**Hydrogen interstitials: maximum shift of a host atom and defect formation energy**

This table gives calculated values of the maximum shift of a host atom and defect formation energy for 12 hydrogen interstitials. The calculations were carried out with MACE-MPA-0 in MACE 0.3.16.

```
crystal   crystal structure                                                                   defect  max. shift of a host atom (Å)  defect formation energy (eV)
Al5GaN6                  R3                                         H interstitial, cell of 49 atoms                          0.532                           1.5
GaInN2                 P3m1                                         H interstitial, cell of 37 atoms                          0.508                           0.8
Si3Ge                  Imm2  H interstitial, +1% biaxial strain in the (010) plane, cell of 33 atoms                          0.429                           0.9
ZnO             zinc blende                                         H interstitial, cell of 33 atoms                          0.372                           0.8
HfGe2                  Cmcm                                         H interstitial, cell of 31 atoms                          0.197                           0.7
Nb2AsC             P6_3/mmc                                         H interstitial, cell of 33 atoms                          0.187                           0.6
Si3Ge3N8                 R3                                         H interstitial, cell of 29 atoms                          0.181                          -0.1
TaNbGa6                C2/m                                         H interstitial, cell of 25 atoms                          0.151                           0.6
W2MoSi6                C222                                         H interstitial, cell of 37 atoms                          0.149                           1.4
AlNi              CsCl type                                         H interstitial, cell of 33 atoms                          0.142                           0.7
NiPt                 P4/mmm                                         H interstitial, cell of 33 atoms                          0.060                           0.2
ScTaCo2              P4/mmm                                         H interstitial, cell of 33 atoms                          0.037                          -0.7
```

Of all the entries, the H interstitial in ScTaCo2 shows the lowest defect formation energy and the H interstitial in Al5GaN6 the highest, with values of -0.7 eV and 1.5 eV respectively. Crystals with a larger maximum shift of a host atom tend to have a higher defect formation energy as well, although the relation is not strict. Not every pair follows this rule. With 0.197 Å against 0.149 Å, the H interstitial in HfGe2 has a larger maximum shift of a host atom than the H interstitial in W2MoSi6, but its defect formation energy is lower: 0.7 eV compared with 1.4 eV. These are neutral defects, and their energies assume that atoms are exchanged with the pure elements.